Table of maximum gap near the Fermi level and distance to the site's neighbours, bismuth-doped crystals

For 11 bismuth-doped crystals, maximum gap near the Fermi level and distance to the site's neighbours were computed. The method was r2SCAN, and the program was VASP. The table shows the results.

| crystal | crystal structure | defect | max. gap near the Fermi level (eV) | mean distance to neighbours (Å) |
|---|---|---|---|---|
| Mg2Ge | antifluorite | Bi-doped, cell of 48 atoms | 0.4 | 2.91 |
| TiSn3S8 | R-3m | Bi-doped, cell of 24 atoms | 0.4 | 2.71 |
| Si | Cmcm | Bi-doped, cell of 60 atoms | 0.5 | 2.66 |
| GeSb2Te4 | – | Bi-doped, sheet, cell of 28 atoms | 0.5 | 3.13 |
| Si9Ge | I-4 | Bi-doped, cell of 40 atoms | 0.6 | 2.65 |
| Na3Sb | P6_3/mmc | Bi-doped, cell of 24 atoms | 0.9 | 3.33 |
| Al3Ga4As7 | R3m | Bi-doped, cell of 42 atoms | 0.9 | 2.65 |
| BAs | zinc blende | Bi-doped, cell of 54 atoms | 1.3 | 2.25 |
| MgCr2O4 | I4_1/amd | Bi-doped, cell of 28 atoms | 1.8 | 2.18 |
| ZrTiO4 | P2/c | Bi-doped, cell of 24 atoms | 2.3 | 2.37 |
| SiO2 | P4_2/mnm | Bi-doped, cell of 24 atoms | 2.6 | 2.10 |

Crystals with a larger maximum gap near the Fermi level mostly have a smaller distance to the site's neighbours. Bi-doped Na3Sb and Bi-doped TiSn3S8 break the trend. The maximum gap near the Fermi level is larger for Bi-doped Na3Sb (0.9 eV) than for Bi-doped TiSn3S8 (0.4 eV). The distance to the site's neighbours is larger for Bi-doped Na3Sb (3.33 Å) than for Bi-doped TiSn3S8 (2.71 Å). For the 3 crystals that contain oxygen, the maximum gap near the Fermi level averages 2.2 eV. For the remaining crystals it averages 0.7 eV.